## Overview of the calculated density, mean nearest-neighbour distance and formation energy of crystals of 5 elements

Listed below are the density, mean nearest-neighbour distance and formation energy of 8 crystals of 5 elements, as calculated with MACE-MPA-0 using MACE. The mean atomic mass depends only on the chemical formula and is therefore not a result of the calculations.

\begin{tabular}{lrrrrr}
\hline
crystal & structure & density (g/cm³) & mean nearest-neighbour distance (Å) & formation energy (eV/atom) & mean atomic mass (u) \\
\hline
Ti3Cu2P6TeO24 & R3 & 3.338 & 1.630 & -2.32 & 26.9 \\
ZnAl2Ga2CdO8 & C2/m & 5.462 & 1.900 & -2.12 & 35.7 \\
ZrHfSnPb3O9 & Pm & 8.677 & 2.121 & -2.29 & 76.9 \\
AlGaIn2As2N2 & Pm & 5.516 & 2.151 & -0.23 & 63.0 \\
Y4Sc2AlInN8 & Pm & 5.614 & 2.282 & -1.38 & 43.7 \\
AlGa3SbAs2P & Cm & 4.622 & 2.451 & -0.33 & 67.3 \\
Al2Ga3InSb4As2 & Cm & 4.889 & 2.589 & -0.21 & 84.6 \\
BaZrAl4SiGe3 & Pm & 4.457 & 2.606 & -0.23 & 58.2 \\
\hline
\end{tabular}

- The mean nearest-neighbour distances and formation energies in the table are broadly correlated: crystals with a larger mean nearest-neighbour distance mostly show a higher formation energy.
- Counter to this tendency, the formation energy of AlGa3SbAs2P (-0.33 eV/atom) is lower than that of AlGaIn2As2N2 (-0.23 eV/atom), even though the mean nearest-neighbour distance of AlGa3SbAs2P is larger (2.451 Å vs 2.151 Å).
- A similar mean nearest-neighbour distance does not imply a similar formation energy, as the comparison of ZrHfSnPb3O9 (2.121 Å, -2.29 eV/atom) with AlGaIn2As2N2 (2.151 Å, -0.23 eV/atom) shows.
- The mean nearest-neighbour distance is largest for BaZrAl4SiGe3 (2.606 Å) and smallest for Ti3Cu2P6TeO24 (1.630 Å).